# Maximum zone-centre phonon frequency without LO shift and volume per atom of crystals of three elements

Recorded below are the maximum zone-centre phonon frequency without LO shift and volume per atom of 8 crystals of three elements. Every value was calculated with PBEsol using GPAW.

| crystal | structure | max. phonon at Γ, no LO shift (cm⁻¹) | volume per atom (Å³) |
|---|---|---|---|
| WMoSi4 | Cmmm | 446.2 | 13.36 |
| KTlI2 | P-3m1 | 114.9 | 42.04 |
| SrZrO3 | cubic perovskite | 558.8 | 14.03 |
| SnSiO3 | cubic perovskite | 593.0 | 9.96 |
| LuNiBi | half-Heusler | 183.6 | 20.88 |
| Cd2AgAu | Heusler | 133.2 | 18.11 |
| Ge2SnS3 | Immm | 220.2 | 20.52 |
| WGeO4 | Cmmm | 736.1 | 10.30 |

Sorting the table by volume per atom shows the maximum zone-centre phonon frequency without LO shift decreasing for the most part. A departure from this is found for SrZrO3 and WMoSi4. Although the volume per atom of SrZrO3 is larger (14.03 Å³ versus 13.36 Å³), its maximum zone-centre phonon frequency without LO shift is higher (558.8 cm⁻¹ versus 446.2 cm⁻¹). For the 3 crystals that contain oxygen, the mean maximum zone-centre phonon frequency without LO shift comes to 629.3 cm⁻¹. The remaining crystals average 219.6 cm⁻¹.